# Point defects in crystals that contain carbon: defect formation energy, maximum shift of a host atom, outward shift of the neighbours and density of states near the Fermi level

The table below lists defect formation energy, maximum shift of a host atom, outward shift of the neighbours and density of states near the Fermi level for 12 point defects in crystals that contain carbon. These are calculated values, obtained with PBEsol using the unnamed plane-wave code.

```
crystal   crystal structure                                              defect  defect formation energy (eV)  max. shift of a host atom (Å)  mean outward shift of neighbours (Å)  DOS within 0.4 eV of the Fermi level (states/eV per atom)
Si6GeC5                Pmm2    Ge-on-C antisite (site 1 of 3), cell of 48 atoms                         3.538                           0.43                                   0.3                                                        0.1
SnC                     R3m          Sn vacancy (site 2 of 4), cell of 31 atoms                         3.944                           0.23                                   0.2                                                        0.1
NbWSi2C4               P3m1          Si vacancy (site 1 of 2), cell of 31 atoms                         6.192                           0.22                                   0.2                                                        0.4
Zr5Sn2C3               R-3m          Zr vacancy (site 2 of 3), cell of 29 atoms                         4.923                           0.14                                   0.1                                                        0.3
HfTi2CN2               Imm2                        Hf vacancy, cell of 29 atoms                         5.133                           0.14                                   0.0                                                        0.3
Y2CS                   R-3m                   C-on-S antisite, cell of 28 atoms                         6.224                           0.13                                  -0.1                                                        0.5
Hf4WC5                 R-3m          Hf vacancy (site 2 of 2), cell of 29 atoms                         9.522                           0.11                                   0.1                                                        0.4
Ti2CN                  R-3m                         N vacancy, cell of 27 atoms                         2.632                           0.08                                   0.1                                                        0.3
ZrNb3C4                R-3m          Nb vacancy (site 1 of 2), cell of 31 atoms                         6.274                           0.07                                   0.1                                                        0.3
ZrTa4C5                R-3m   Zr-on-Ta antisite (site 2 of 2), cell of 40 atoms                        -0.457                           0.05                                   0.0                                                        0.3
Nb2WCN2                Amm2  N vacancy (next to 2 Nb and 4 W), cell of 29 atoms                         3.893                           0.04                                   0.0                                                        0.3
Ti3CN2                 Immm                   N-on-C antisite, cell of 30 atoms                        -1.853                           0.02                                   0.0                                                        0.4
```

If you compare maximum shifts of a host atom and outward shifts of the neighbours, the crystals with the larger maximum shifts of a host atom mostly also have the larger outward shifts of the neighbours. An example that does not fit is the Hf vacancy in HfTi2CN2 against the Nb vacancy in ZrNb3C4: 0.14 Å against 0.07 Å in maximum shift of a host atom, but 0.0 Å against 0.1 Å in outward shift of the neighbours, so the outward shift of the neighbours of the Hf vacancy in HfTi2CN2 is smaller. Another exception shows up when the C-on-S antisite in Y2CS is compared with the Zr-on-Ta antisite in ZrTa4C5. The maximum shift of a host atom of the C-on-S antisite in Y2CS is larger, 0.13 Å against 0.05 Å, yet its outward shift of the neighbours is smaller: -0.1 Å for the C-on-S antisite in Y2CS and 0.0 Å for the Zr-on-Ta antisite in ZrTa4C5. The mean maximum shift of a host atom is 0.07 Å for the 4 crystals that contain nitrogen and 0.17 Å for all the others.